The table lists the outward shift of the neighbours and defect formation energy of 11 zirconium vacancies, calculated with PET-OMAD-S in UPET.

```
crystal   crystal structure                                              defect  mean outward shift of neighbours (Å)  defect formation energy (eV)
Zr3Hf2N5               C2/m          Zr vacancy (site 1 of 2), cell of 29 atoms                                 0.069                           2.9
ZrCu5                 F-43m                        Zr vacancy, cell of 23 atoms                                −0.004                           3.5
ZrW2            cubic Laves                        Zr vacancy, cell of 23 atoms                                 0.000                           5.1
Zr3HfCN3                R3m          Zr vacancy (site 2 of 3), cell of 31 atoms                                 0.076                           5.4
ZrAl3                I4/mmm                        Zr vacancy, cell of 39 atoms                                −0.068                           0.6
ZrOs              CsCl type                        Zr vacancy, cell of 31 atoms                                 0.035                           4.5
Zr2CN                P4/mmm  Zr vacancy (next to 2 C and 4 N), cell of 31 atoms                                 0.099                           5.4
Zr2CS              P6_3/mmc                        Zr vacancy, cell of 31 atoms                                 0.100                           4.7
ZrMoSi                 Fmmm                        Zr vacancy, cell of 23 atoms                                −0.072                           1.8
ZrHfC2                 Pmmn                        Zr vacancy, cell of 31 atoms                                 0.098                           9.2
ZrHfTiN3               Imm2                        Zr vacancy, cell of 29 atoms                                 0.052                           3.1
```

In general, where the outward shift of the neighbours is larger, the defect formation energy is higher too. One exception is the Zr vacancy in Zr3Hf2N5 compared with the Zr vacancy in ZrW2. Its outward shift of the neighbours is larger (0.069 Å against 0.000 Å), while its defect formation energy is lower (2.9 eV against 5.1 eV). Averaged over the 4 crystals that contain carbon, the defect formation energy is 6.2 eV. The other crystals average 3.1 eV. The Zr vacancy in Zr2CN and the Zr vacancy in ZrHfC2 agree closely in outward shift of the neighbours at 0.099 Å and 0.098 Å, but their defect formation energies of 5.4 eV and 9.2 eV are clearly apart. The Zr vacancy in ZrHfC2 tops the table in defect formation energy with 9.2 eV. The Zr vacancy in ZrAl3 sits at the bottom with 0.6 eV. Defect energies refer to neutral defects, with atoms exchanged with the pure elements.